**Computed maximum atomic spin moments of crystals that contain nickel**

The maximum atomic spin moments shown here for 9 crystals that contain nickel were obtained by calculation, with HSE06 as the method and the unnamed code as the program. The geometry of each crystal comes from an earlier relaxation with r2SCAN. The mean atomic mass is not a calculated result. It follows directly from the formula.

| crystal | mean atomic mass (u) | max. spin moment of an atom (μB) |
|---|---|---|
| Mg4NiO5 (C2/m) | 24 | 1.73 |
| ZrNiO3 (R-3) | 40 | 1.75 |
| Sr2NiTeO6 (I4/m) | 46 | 1.73 |
| BaNi4O8 (R-3m) | 38 | 1.73 |
| FeCo4Ni4 (I4/mmm) | 58 | 3.33 |
| NiAuF6 (P-3) | 46 | 1.73 |
| MgCd2NiO4 (P3m1) | 46 | 1.60 |
| SrNiO2 (Cmcm) | 45 | 1.70 |
| ZrNiF6 (Fm-3m) | 33 | 1.78 |

Of all the crystals listed, FeCo4Ni4 has the largest maximum atomic spin moment (3.33 μB) and MgCd2NiO4 the smallest (1.60 μB). Between the maximum atomic spin moment and the mean atomic mass there is no clear relation in this table.